Calculations with r2SCAN in the unnamed plane-wave code have given us the effective hole mass and density of 12 crystals that contain zinc, which are set out in the table below.

```
crystal       structure  hole mass (mₑ)  density (g/cm³)
ZnCd3Hg2Te6        P3m1            0.13             6.34
ZnCd4HgSe5S          P1            0.24             5.80
ZnCdTe2           P-4m2            0.22             5.66
Zn3Cd2Te3Se2         Cm            0.24             5.59
Zn3HgSeS3           R3m            0.34             5.44
MgZnCdO3           P3m1            1.05             5.25
Zn2GeO3          P6_3mc            0.79             5.12
Zn2AlAgSe4        I-42m            0.40             5.10
Mg4Zn3O7           R-3m            1.30             5.07
Zn2AlAgS2O2        Fmm2            0.69             4.74
MgZn5Te3S3         P31m            0.35             4.67
Mg3Zn3N4           P2/m            0.44             4.50
```

On the whole, crystals with a larger effective hole mass tend to have a lower density, although the trend is not without exceptions. The comparison between MgZnCdO3 and MgZn5Te3S3 runs the other way. Although the effective hole mass of MgZnCdO3 is larger, at 1.05 mₑ against 0.35 mₑ, its density is higher, at 5.25 g/cm³ against 4.67 g/cm³. Another pair that departs from the tendency is Mg4Zn3O7 and Mg3Zn3N4. Although the effective hole mass of Mg4Zn3O7 is larger, at 1.30 mₑ compared with 0.44 mₑ, its density is higher, with 5.07 g/cm³ against 4.50 g/cm³ for Mg3Zn3N4. Of all the entries, ZnCd3Hg2Te6 shows the highest density, namely 6.34 g/cm³, and Mg3Zn3N4 the lowest, namely 4.50 g/cm³. The 3 crystals that contain mercury have a mean density of 5.86 g/cm³, against 5.08 g/cm³ for the remaining ones.